Calculations with rSCAN in GPAW supplied the volume per atom and density of states near the Fermi level of the 10 crystals of two elements shown in the table. Unlike the other columns, the mean atomic mass derives from the formula rather than from the calculations.

<table>
<tr><th>crystal</th><th>volume per atom (Å³)</th><th>mean atomic mass (u)</th><th>DOS within 0.2 eV of the Fermi level (states/eV per atom)</th></tr>
<tr><td>LaB6 (Pm-3m)</td><td>10.184</td><td>29.11</td><td>0.12</td></tr>
<tr><td>Al2Au (antifluorite)</td><td>18.156</td><td>83.64</td><td>0.29</td></tr>
<tr><td>HfN (rock salt)</td><td>11.562</td><td>96.25</td><td>0.30</td></tr>
<tr><td>TaCu2 (P6/mmm)</td><td>13.533</td><td>102.68</td><td>0.32</td></tr>
<tr><td>ZrN (rock salt)</td><td>11.954</td><td>52.62</td><td>0.32</td></tr>
<tr><td>Al2Ni (P-3m1)</td><td>13.476</td><td>37.55</td><td>0.39</td></tr>
<tr><td>TiN (rock salt)</td><td>9.484</td><td>30.94</td><td>0.41</td></tr>
<tr><td>NbN (rock salt)</td><td>10.614</td><td>53.46</td><td>0.47</td></tr>
<tr><td>Rh2Bi (antifluorite)</td><td>19.669</td><td>138.27</td><td>0.48</td></tr>
<tr><td>TiCu2 (P6/mmm)</td><td>12.985</td><td>58.32</td><td>0.67</td></tr>
</table>

TiCu2 shows the highest density of states near the Fermi level in the table (0.67 states/eV per atom), while LaB6 shows the lowest density of states near the Fermi level (0.12 states/eV per atom). Across the table, the mean atomic mass and the density of states near the Fermi level vary without a recognizable connection. Along the series TiN 0.41 states/eV per atom, ZrN 0.32 states/eV per atom, HfN 0.30 states/eV per atom, in which a single element descends one group, each step gives a lower value of the density of states near the Fermi level.